### Calculated band gap, elastic constant C12 and Young's modulus for crystals with the half-Heusler structure

Below are 11 crystals with the half-Heusler structure with their band gap, elastic constant C12 and Young's modulus. All values were calculated with LDA using VASP 6.6.1.

```
crystal,band gap (eV),C12 (GPa),Young's modulus (GPa)
TiNiGe,0.67,117.66,239
AlCuAu,0.00,125.73,11
HfRhBi,0.51,110.27,155
HfPtGe,1.22,143.52,180
ZrPtGe,1.28,134.55,175
LiMgN,2.45,25.99,219
NaAlGe,0.28,22.86,90
AlCuRh,0.00,157.87,22
MgCdGe,0.00,44.64,62
PtMoSi,0.00,212.61,23
HfNF,3.85,118.10,260
```

The band gap and the Young's modulus broadly move together: crystals with a larger band gap generally have a higher Young's modulus. ZrPtGe and TiNiGe run against this: ZrPtGe has the larger band gap (1.28 eV against 0.67 eV), yet its Young's modulus is lower, 175 GPa against 239 GPa.